## Computed surface energy and mean nearest-neighbour distance of films with (0001) faces

We calculated surface energy and mean nearest-neighbour distance for 6 films with (0001) faces. The method was PBEsol, and the program was VASP.

```
crystal         crystal structure    film  surface energy (J/m²)  mean nearest-neighbour distance (Å)
InC(0001)                P6_3/mmc  12.5 Å                   0.48                                2.226
InAu3O2(0001)                R-3m  13.5 Å                   0.13                                2.080
LiFe6Ge4(0001)               R-3m  19.1 Å                   1.74                                2.426
Zr3Hf(0001)              P6_3/mmc  10.2 Å                   1.81                                3.007
Zr(0001)                      hcp  15.4 Å                   1.76                                3.073
TlMo3Se3(0001)             P6_3/m  11.2 Å                   1.02                                2.666
```

The mean nearest-neighbour distance and the surface energy tend to rise together. One exception involves Zr(0001) and Zr3Hf(0001). Of the two, Zr(0001) has the larger mean nearest-neighbour distance, 3.073 Å to 3.007 Å. Its surface energy, at 1.76 J/m², is lower than the 1.81 J/m² of Zr3Hf(0001). For the mean nearest-neighbour distance, InAu3O2(0001) marks the low end of the table and Zr(0001) the high end.